## The minimum direct gap, volume per atom and density of crystals that contain magnesium

I ran WC calculations in SIESTA for 12 crystals that contain magnesium, and the table below gives the minimum direct gap, volume per atom and density that came out of them. The mean atomic mass is listed only for reference, since it follows from the formula rather than from the calculations.

| crystal | minimum direct gap (eV) | volume per atom (Å³) | mean atomic mass (u) | density (g/cm³) |
|---|---|---|---|---|
| CaMgO2 (R-3m) | 4.3 | 11.58 | 24.1 | 3.45 |
| Mg3ZnSeS3 (Pmm2) | 2.6 | 22.83 | 39.2 | 2.85 |
| MgZnO2 (Pmc2_1) | 2.0 | 11.96 | 30.4 | 4.22 |
| MgZnO2 (Cm) | 2.0 | 11.98 | 30.4 | 4.22 |
| MgPbS2 (R3m) | 1.7 | 28.47 | 73.9 | 4.31 |
| MgIn2S4 (spinel) | 1.7 | 22.73 | 54.6 | 3.99 |
| Mg2ZnCdO4 (R3m) | 1.5 | 10.44 | 36.3 | 5.77 |
| MgCdTe2 (R3m) | 1.4 | 34.16 | 98.0 | 4.76 |
| Mg3Pb3Se2S4 (Cm) | 1.3 | 23.08 | 81.7 | 5.88 |
| MgZnCdTe3 (P3m1) | 1.1 | 32.31 | 97.5 | 5.01 |
| MgPb2Se2S (P3m1) | 0.7 | 25.23 | 104.8 | 6.90 |
| Mg3VN3 (Cmcm) | 0.5 | 12.00 | 23.7 | 3.28 |

The mean atomic mass and the volume per atom broadly go together here, so that a higher mean atomic mass usually comes with a larger volume per atom. Mg2ZnCdO4 and Mg3VN3 go against the trend. With a mean atomic mass of 36.3 u, Mg2ZnCdO4 lies above Mg3VN3 at 23.7 u, while its volume per atom is smaller, at 10.44 Å³ against 12.00 Å³. MgPb2Se2S is likewise out of line when set next to MgZnCdTe3. It has the higher mean atomic mass of the two (104.8 u, against 97.5 u for MgZnCdTe3), while its volume per atom of 25.23 Å³ is smaller than the 32.31 Å³ found for MgZnCdTe3. No crystal in the table has a volume per atom above that of MgCdTe2, which is 34.16 Å³, or below that of Mg2ZnCdO4, which is 10.44 Å³. The mean volume per atom is 11.49 Å³ for the 4 crystals that contain oxygen and 25.10 Å³ for all the others.